## Calculated minimum direct gap and ionisation energy of sheets that contain iodine

For this exercise, 7 sheets that contain iodine were calculated with HSE06 in VASP, and the table gives their minimum direct gap and ionisation energy. These calculations start from structures that had already been relaxed with PBE+D3(BJ).

```
crystal                   form  minimum direct gap (eV)  ionisation energy (eV)
CuI                   2 layers                      3.1                    5.57
AlCuI4                3 layers                      1.9                    5.64
AgI                   2 layers                      2.7                    6.20
CdPbI4                2 layers                      3.3                    6.65
PbI2              single layer                      3.7                    6.91
MgI2     turned 180°, I over I                      5.0                    7.00
LaIO              single layer                      4.8                    7.23
```

On the whole, a higher ionisation energy goes with a larger minimum direct gap in this table. A case that runs against it is AlCuI4, whose ionisation energy of 5.64 eV exceeds the 5.57 eV of CuI, while its minimum direct gap of 1.9 eV is smaller than the value for CuI, 3.1 eV. In this set, no crystal has a minimum direct gap above that of MgI2 (5.0 eV), and none has one below that of AlCuI4 (1.9 eV).